Here I collect 11 crystals of four elements together with their shear modulus and Poisson's ratio. All values come from my own PET-MAD-S 1.6 calculations in UPET.

```
crystal      structure  shear modulus (GPa)  Poisson's ratio
Zn3Cd2SeS4         R3m                   23             0.34
NaLi3Ga4S8         P-4                   19             0.31
Al6Sb2As3P        P31m                   36             0.26
GaIn2Sb2As        Imm2                   23             0.32
Zn3Cd2PbSe6         Cm                   18             0.32
ZrTiSi2Ge2          C2                   77             0.22
BeAg2SnSe4       I-42m                   19             0.34
Al2GaInN4           Pm                  102             0.27
Sn3PbSeS3       P4/mmm                   28             0.28
AlGa4InAs6        C222                   37             0.25
CaMoGeO6          P312                   50             0.31
```

Splitting the table into the 3 crystals that contain aluminium and the rest, I find mean values of Poisson's ratio of 0.26 and 0.30. Where the shear modulus is higher, the Poisson's ratio is mostly lower. Not every pair fits. For Zn3Cd2SeS4 and NaLi3Ga4S8 the shear modulus is 23 GPa and 19 GPa, the Poisson's ratio 0.34 and 0.31, so Zn3Cd2SeS4 has the higher Poisson's ratio in spite of its higher shear modulus.